Results for crystals of space group R3m: basal-plane product of resistivity and mean free path and c-axis phonon-limited resistivity at 300 K

We calculate basal-plane product of resistivity and mean free path and c-axis phonon-limited resistivity at 300 K for 11 crystals of space group R3m with PBEsol, running the unnamed code, and list the results below. We take the mean atomic mass from the formula, not from the calculations.

```json
[
  {"crystal": "Ti2AlC", "basal-plane product of resistivity and mean free path (×10⁻¹⁶ Ω m²)": 13.16, "c-axis phonon-limited resistivity at 300 K (μΩ cm)": 71.19, "mean atomic mass (u)": 33.68},
  {"crystal": "Ti2AlN", "basal-plane product of resistivity and mean free path (×10⁻¹⁶ Ω m²)": 12.77, "c-axis phonon-limited resistivity at 300 K (μΩ cm)": 33.55, "mean atomic mass (u)": 34.18},
  {"crystal": "V2AlC", "basal-plane product of resistivity and mean free path (×10⁻¹⁶ Ω m²)": 8.95, "c-axis phonon-limited resistivity at 300 K (μΩ cm)": 55.63, "mean atomic mass (u)": 35.22},
  {"crystal": "Ti2InN", "basal-plane product of resistivity and mean free path (×10⁻¹⁶ Ω m²)": 15.19, "c-axis phonon-limited resistivity at 300 K (μΩ cm)": 70.72, "mean atomic mass (u)": 56.14},
  {"crystal": "TiTaCN", "basal-plane product of resistivity and mean free path (×10⁻¹⁶ Ω m²)": 7.01, "c-axis phonon-limited resistivity at 300 K (μΩ cm)": 21.11, "mean atomic mass (u)": 63.71},
  {"crystal": "ZrTaCN", "basal-plane product of resistivity and mean free path (×10⁻¹⁶ Ω m²)": 8.04, "c-axis phonon-limited resistivity at 300 K (μΩ cm)": 21.49, "mean atomic mass (u)": 74.55},
  {"crystal": "HfTaVC2", "basal-plane product of resistivity and mean free path (×10⁻¹⁶ Ω m²)": 19.41, "c-axis phonon-limited resistivity at 300 K (μΩ cm)": 53.64, "mean atomic mass (u)": 86.88},
  {"crystal": "HfTaCN", "basal-plane product of resistivity and mean free path (×10⁻¹⁶ Ω m²)": 7.63, "c-axis phonon-limited resistivity at 300 K (μΩ cm)": 23.90, "mean atomic mass (u)": 96.36},
  {"crystal": "TaMoN", "basal-plane product of resistivity and mean free path (×10⁻¹⁶ Ω m²)": 9.22, "c-axis phonon-limited resistivity at 300 K (μΩ cm)": 32.23, "mean atomic mass (u)": 96.97},
  {"crystal": "WMoGe", "basal-plane product of resistivity and mean free path (×10⁻¹⁶ Ω m²)": 13.28, "c-axis phonon-limited resistivity at 300 K (μΩ cm)": 80.69, "mean atomic mass (u)": 117.47},
  {"crystal": "Hf2InC", "basal-plane product of resistivity and mean free path (×10⁻¹⁶ Ω m²)": 15.54, "c-axis phonon-limited resistivity at 300 K (μΩ cm)": 74.07, "mean atomic mass (u)": 120.95}
]
```

The basal-plane product of resistivity and mean free path is largest for HfTaVC2 (19.41 ×10⁻¹⁶ Ω m²) and smallest for TiTaCN (7.01 ×10⁻¹⁶ Ω m²). The table shows the c-axis phonon-limited resistivity at 300 K mostly following the basal-plane product of resistivity and mean free path: larger basal-plane product of resistivity and mean free path, higher c-axis phonon-limited resistivity at 300 K. Not every pair follows the pattern. For HfTaVC2 and Ti2AlC, the basal-plane products of resistivity and mean free path are 19.41 ×10⁻¹⁶ Ω m² and 13.16 ×10⁻¹⁶ Ω m², so HfTaVC2 has the larger basal-plane product of resistivity and mean free path, yet the c-axis phonon-limited resistivities at 300 K are 53.64 μΩ cm and 71.19 μΩ cm, and the c-axis phonon-limited resistivity at 300 K of HfTaVC2 is the lower one. One more counterexample comes from Ti2AlN and V2AlC. For basal-plane product of resistivity and mean free path, we get 12.77 ×10⁻¹⁶ Ω m² for Ti2AlN and 8.95 ×10⁻¹⁶ Ω m² for V2AlC. For c-axis phonon-limited resistivity at 300 K, we get 33.55 μΩ cm for Ti2AlN and 55.63 μΩ cm for V2AlC. So Ti2AlN has the larger basal-plane product of resistivity and mean free path but the lower c-axis phonon-limited resistivity at 300 K. Averaged over the 6 crystals that contain nitrogen, the basal-plane product of resistivity and mean free path is 9.98 ×10⁻¹⁶ Ω m², against 14.07 ×10⁻¹⁶ Ω m² for the rest. Replacing one element by the next heavier member of its group changes the basal-plane product of resistivity and mean free path without a consistent direction: TiTaCN 7.01 ×10⁻¹⁶ Ω m², ZrTaCN 8.04 ×10⁻¹⁶ Ω m², HfTaCN 7.63 ×10⁻¹⁶ Ω m².